## Table of electron affinity and band gap for films with (010) faces

This table collects calculated electron affinity and band gap for 10 films with (010) faces, obtained with PBEsol in CP2K 2026.2. The crystal structures had been relaxed beforehand with a different method, r2SCAN.

```
crystal       crystal structure    film  electron affinity (eV)  band gap (eV)
YScN2(010)                 C2/m   9.9 Å                    2.61            0.6
CsO(010)                   Immm   6.4 Å                    1.10            0.7
Nb2O5(010)                 Pmmn  12.9 Å                    4.61            1.3
CuAgS(010)                 Pnma   7.9 Å                    3.94            1.6
TaVO5(010)               P2_1/m   7.4 Å                    5.01            1.6
NbVO5(010)                   Cm   9.2 Å                    5.20            1.7
HfGeO4(010)                Cmmm   6.6 Å                    5.34            2.1
Li5AlO4(010)               Pmmn   6.4 Å                    1.70            3.2
RbK2Cl3(010)               Immm   6.4 Å                    1.25            4.9
KClO3(010)               P2_1/m   8.4 Å                    1.52            5.1
```

The electron affinity and the band gap appear unrelated across these crystals.